# Calculated formation energies of crystals that contain tellurium

The table lists the formation energies of 11 crystals that contain tellurium, calculated with PBEsol in VASP 6.6.1. The mean atomic mass column followed directly from each formula and was not calculated.

| crystal | structure | mean atomic mass (u) | formation energy (eV/atom) |
|---|---|---|---|
| ZnCd2Te3 | Cc | 112.17 | -0.381 |
| Mn3Cd2Te5 | R3m | 102.76 | -0.072 |
| NaBiTe2 | P4/mmm | 121.79 | -0.405 |
| Zr2Pb3Te7 | I4/mmm | 141.44 | -0.298 |
| Mg3ZnTe4 | Cmmm | 81.09 | -0.634 |
| CaLaAgTeO6 | F-43m | 51.05 | -1.800 |
| ZnPb3Te3Se | P4/mmm | 143.59 | -0.293 |
| Cd4Te2SeS | P4/mmm | 101.98 | -0.312 |
| Sc2In2Te3Se3 | Imm2 | 93.93 | -0.763 |
| Tl2Te5 | I4/m | 149.54 | -0.014 |
| GePb3Te3Se | P4/mmm | 144.50 | -0.305 |

The formation energy was highest for Tl2Te5, with -0.014 eV/atom, and lowest for CaLaAgTeO6, with -1.800 eV/atom. Crystals with a higher mean atomic mass mostly had a higher formation energy as well. An exception appeared between GePb3Te3Se and Mn3Cd2Te5. The mean atomic mass was 144.50 u for GePb3Te3Se and 102.76 u for Mn3Cd2Te5, but the formation energy was -0.305 eV/atom and -0.072 eV/atom, so the formation energy of GePb3Te3Se was lower.